Here we have 16 films with (100) faces, and for each one the table lists the mean nearest-neighbour distance and density of states near the Fermi level, which we calculated with PBE in VASP 6.6.1.

| crystal | crystal structure | film | mean nearest-neighbour distance (Å) | DOS within 0.2 eV of the Fermi level (states/eV per atom) |
|---|---|---|---|---|
| CuBiTeO(100) | P4/nmm | 4.1 Å | 2.29 | 0.139 |
| Zr2Al3Ag3(100) | – | 8 Å, Ag at the surface | 2.81 | 0.735 |
| FeNi(100) | P4/nmm | 3.7 Å | 2.36 | 1.236 |
| Pt2Si(100) | I4/mmm | 9.9 Å | 2.46 | 0.448 |
| ZrTiNi2Si4(100) | – | 8 Å, Zr at the surface | 2.41 | 0.393 |
| Co2NiSi6(100) | Immm | 7.6 Å | 2.32 | 0.544 |
| Al5Ni(100) | C2/m | 13.3 Å | 2.59 | 0.454 |
| In2Au(100) | P4/nmm | 3.5 Å | 2.77 | 0.408 |
| PtIr(100) | C2/m | 4.5 Å | 2.68 | 1.685 |
| NbW2(100) | I4/mmm | 8.0 Å | 2.67 | 1.062 |
| CaMnSi(100) | P4/nmm | 9.8 Å | 2.55 | 0.780 |
| PdPtSi2(100) | Pmn2_1 | 3.6 Å | 2.43 | 0.630 |
| Ni3Mo(100) | Pmmn | 6.4 Å | 2.49 | 1.056 |
| LaNi2As2(100) | P4/nmm | 6.4 Å | 2.50 | 0.689 |
| HfWTe8(100) | P422 | 19.8 Å | 2.87 | 0.542 |
| Ag(100) | C2/m | 10.3 Å | 2.87 | 0.274 |

Mean nearest-neighbour distance and density of states near the Fermi level don't seem to be connected in any clear way for these crystals. Compare PtIr(100) and NbW2(100). Their mean nearest-neighbour distance is nearly the same, 2.68 Å and 2.67 Å, but their density of states near the Fermi level differs clearly, 1.685 states/eV per atom against 1.062 states/eV per atom.